Table of density of states near the Fermi level and degree of spin polarisation near the Fermi level for crystals of space group P-6m2 that contain germanium

Here is what I got for 6 crystals of space group P-6m2 that contain germanium. The table lists their density of states near the Fermi level and degree of spin polarisation near the Fermi level, all calculated with r2SCAN in the unnamed code.

```
crystal,DOS within 0.2 eV of the Fermi level (states/eV per atom),degree of spin polarisation (%)
Co3Ge2,0.97,58.2
EuAlGe,0.92,58.1
Fe3Ge2,0.49,36.4
Co2Pd2SiGe,0.38,29.4
Co2Pt2GePb,0.46,28.4
Co2Pt2SiGe,0.34,19.5
```

Co3Ge2 has the highest density of states near the Fermi level in the table at 0.97 states/eV per atom, and Co2Pt2SiGe has the lowest density of states near the Fermi level at 0.34 states/eV per atom. Crystals with a higher degree of spin polarisation near the Fermi level mostly have a higher density of states near the Fermi level as well, though not in every case. I'd point to Co2Pd2SiGe and Co2Pt2GePb as one exception. The degree of spin polarisation near the Fermi level is 29.4 % for Co2Pd2SiGe and 28.4 % for Co2Pt2GePb, while the density of states near the Fermi level is 0.38 states/eV per atom for Co2Pd2SiGe and 0.46 states/eV per atom for Co2Pt2GePb, so the density of states near the Fermi level of Co2Pd2SiGe is lower despite its higher degree of spin polarisation near the Fermi level.